## Films with (110) faces, calculated surface energy, mean nearest-neighbour distance, work function and density of states near the Fermi level

Using Quantum ESPRESSO 7.5 with PBEsol, we computed the surface energy, mean nearest-neighbour distance, work function and density of states near the Fermi level of 10 films with (110) faces. The table gives the values.

\begin{tabular}{lrrrrrr}
\hline
crystal & crystal structure & film & surface energy (J/m²) & mean nearest-neighbour distance (Å) & work function (eV) & DOS within 0.2 eV of the Fermi level (states/eV per atom) \\
\hline
BaCa(110) & CsCl type & 19.6 Å & 0.41 & 3.932 & 2.48 & 1.672 \\
LaAu(110) & CsCl type & 15.8 Å & 0.79 & 3.078 & 2.86 & 0.958 \\
W(110) & bcc & 20.1 Å & 3.59 & 2.702 & 4.87 & 0.578 \\
TiAl(110) & Pmmm & 4.7 Å & 1.55 & 2.671 & 4.18 & 1.322 \\
TiOs(110) & CsCl type & 8.7 Å & 3.19 & 2.589 & 4.78 & 0.702 \\
AlPd(110) & CsCl type & 8.6 Å & 1.39 & 2.573 & 4.80 & 0.397 \\
AlIr(110) & CsCl type & 19.0 Å & 2.00 & 2.543 & 5.08 & 0.239 \\
CoNiSi2(110) & P4/mmm & 11.8 Å & 1.02 & 2.344 & 4.85 & 0.570 \\
Zr2CO(110) & P4/mmm & 9.2 Å & 1.50 & 2.232 & 2.78 & 0.402 \\
ZrN(110) & rock salt & 9.6 Å & 2.85 & 2.200 & 2.79 & 0.347 \\
\hline
\end{tabular}

Crystals with a larger mean nearest-neighbour distance mostly had a higher density of states near the Fermi level as well, though not in every case. An exception to this was found in AlPd(110) compared with CoNiSi2(110): 2.573 Å against 2.344 Å for the mean nearest-neighbour distance, which is larger for AlPd(110), but 0.397 states/eV per atom against 0.570 states/eV per atom for the density of states near the Fermi level, which is lower for AlPd(110). We saw the same kind of deviation for AlIr(110) and Zr2CO(110). Here AlIr(110) showed the larger mean nearest-neighbour distance (2.543 Å, compared with 2.232 Å for Zr2CO(110)), but the density of states near the Fermi level computed for AlIr(110), 0.239 states/eV per atom, was lower than the 0.402 states/eV per atom computed for Zr2CO(110). At the top of the range for density of states near the Fermi level was BaCa(110) with 1.672 states/eV per atom. At the bottom was AlIr(110) with 0.239 states/eV per atom. With almost equal mean nearest-neighbour distances (2.702 Å and 2.671 Å), W(110) and TiAl(110) still came out with clearly different densities of states near the Fermi level, 0.578 states/eV per atom and 1.322 states/eV per atom.